Every value in the table below is a calculated one: VASP was used with rev-vdW-DF2 to obtain the maximum atomic spin moment and density of states near the Fermi level of 7 point defects in crystals that contain iron. Keep in mind that a different method, PBEsol, was used to relax the crystal structures before these calculations were done.

```
crystal      crystal structure                      defect  max. spin moment of an atom (μB)  DOS within 0.4 eV of the Fermi level (states/eV per atom)
Fe3Co5Pd2                 P3m1                    16.7% Cu                             2.597                                                       1.27
FeCo2Si                Heusler  Cu-doped, cell of 32 atoms                             2.724                                                       0.98
Fe3Ge               Cu3Au type                      25% Si                             2.089                                                       0.94
FeNi                      Fmmm                      25% Cu                             2.545                                                       0.89
ScFe2              cubic Laves  Ta-doped, cell of 24 atoms                             1.607                                                       0.89
MnFe2Ni5Pd4               Pmm2                      20% Co                             3.445                                                       0.87
Cr2FeS4                 spinel  Ti-doped, cell of 28 atoms                             2.667                                                       0.60
```

There is no obvious tendency connecting density of states near the Fermi level and maximum atomic spin moment in this table, so one cannot be used to guess the other. Fe3Co5Pd2 with 16.7% Cu stands out with the highest density of states near the Fermi level in the table (1.27 states/eV per atom), while the lowest density of states near the Fermi level belongs to Ti-doped Cr2FeS4 (0.60 states/eV per atom).